## Table of calculated maximum shift of a host atom and outward shift of the neighbours for point defects in crystals that contain iron

All values of maximum shift of a host atom and outward shift of the neighbours in the table refer to 14 point defects in crystals that contain iron and were computed with MACE 0.3.16 at the MACE-MPA-0 level.

| crystal | crystal structure | defect | max. shift of a host atom (Å) | mean outward shift of neighbours (Å) |
|---|---|---|---|---|
| LiFeP | P4/nmm | P vacancy, cell of 23 atoms | 0.073 | 0.0 |
| Fe2As | P4/nmm | Fe vacancy (9-fold site), cell of 23 atoms | 0.125 | 0.0 |
| YAl8Fe4 | I4/mmm | Fe-on-Al antisite (14-fold site), cell of 26 atoms | 0.050 | 0.0 |
| Fe3Pt | Cu3Au type | Fe vacancy (site 1 of 2), cell of 31 atoms | 0.066 | 0.0 |
| Fe | bcc | Fe vacancy, cell of 31 atoms | 0.021 | 0.0 |
| FeCo2Si | Heusler | Fe-on-Co antisite, cell of 32 atoms | 0.014 | 0.0 |
| CrFeB4 | P-6m2 | Cr-on-Fe antisite, cell of 24 atoms | 0.025 | 0.0 |
| TiFeB2 | Pmn2_1 | B vacancy (9-fold site), cell of 31 atoms | 0.091 | 0.0 |
| FeGe | P2_13 | Ge-on-Fe antisite, cell of 32 atoms | 0.231 | 0.1 |
| FeNiP | P-62m | Ni-on-P antisite (next to 6 Fe and 3 Ni), cell of 27 atoms | 0.903 | 0.1 |
| TiFeO3 | R3c | Fe vacancy, cell of 39 atoms | 0.167 | 0.1 |
| Fe2SbAsO6 | R3m | Fe vacancy (6-fold site), cell of 29 atoms | 0.400 | 0.2 |
| Fe4O3F5 | Amm2 | O vacancy (site 3 of 3), cell of 23 atoms | 0.415 | 0.3 |
| FeRuBi2O6 | R3 | Bi vacancy (site 1 of 2), cell of 29 atoms | 0.706 | 0.3 |

The maximum shift of a host atom ranges from 0.014 Å for the Fe-on-Co antisite in FeCo2Si to 0.903 Å for the Ni-on-P antisite in FeNiP. In general, a larger maximum shift of a host atom goes along with a larger outward shift of the neighbours in this set. For the Ni-on-P antisite in FeNiP and the Fe vacancy in Fe2SbAsO6 the tendency does not hold. With 0.903 Å, the maximum shift of a host atom of the Ni-on-P antisite in FeNiP is larger than the 0.400 Å of the Fe vacancy in Fe2SbAsO6, yet its outward shift of the neighbours, 0.1 Å, is smaller than 0.2 Å.